For 6 sheets that contain bromine, we calculated the band gap and ionisation energy with PBEsol in PySCF, and the results are gathered in the table below. The crystal structures used here had been relaxed beforehand with PBE.

```json
[
  {"crystal": "Pb3BrCl5", "band gap (eV)": 2.9, "ionisation energy (eV)": 7.4},
  {"crystal": "PbBrCl", "band gap (eV)": 2.8, "ionisation energy (eV)": 7.3},
  {"crystal": "ZnCdBr4", "band gap (eV)": 3.3, "ionisation energy (eV)": 7.3},
  {"crystal": "Pb3Br4Cl2", "band gap (eV)": 2.8, "ionisation energy (eV)": 7.3},
  {"crystal": "PbBr2", "band gap (eV)": 2.8, "ionisation energy (eV)": 7.2},
  {"crystal": "CdHgBr4", "band gap (eV)": 2.3, "ionisation energy (eV)": 7.1}
]
```

ZnCdBr4 has the largest band gap of the table, 3.3 eV. At the other end is CdHgBr4, with 2.3 eV. Crystals with a higher ionisation energy mostly have a larger band gap as well, although this is a tendency rather than a strict rule. Not every pair follows this. Although Pb3BrCl5 has a higher ionisation energy than ZnCdBr4 (7.4 eV against 7.3 eV), its band gap is smaller (2.9 eV against 3.3 eV).